### Computed minimum direct gaps for crystals of space group P2_1/c

I've put the minimum direct gaps of 6 crystals of space group P2_1/c into the table below. The figures come from RPBE calculations run in VASP. For the geometries, I used structures that had been relaxed with PBEsol beforehand. I worked out the mean atomic mass from each formula, so it isn't a product of the calculations.

```
crystal	minimum direct gap (eV)	mean atomic mass (u)
Ca2SiO4	5.162	24.61
Ca2GeO4	4.277	30.97
Ca2SnO4	2.822	37.55
YTaO4	2.873	55.64
HfO2	4.205	70.16
PtI2	1.035	149.63
```

- Of all the crystals here, Ca2SiO4 has the largest minimum direct gap (5.162 eV) and PtI2 the smallest (1.035 eV).
- The table suggests that the mean atomic mass tends to be lower in crystals whose minimum direct gap is larger, at least as a rule.
- The trend breaks down for HfO2 and Ca2SnO4. Although HfO2 has the larger minimum direct gap of the two (4.205 eV and 2.822 eV), its mean atomic mass is higher than that of Ca2SnO4 (70.16 u and 37.55 u).
- Down the group, the minimum direct gap drops step by step: Ca2SiO4 5.162 eV, Ca2GeO4 4.277 eV, Ca2SnO4 2.822 eV.
- If you take the 3 crystals that contain calcium, their mean minimum direct gap comes to 4.087 eV, against 2.704 eV for the remainder.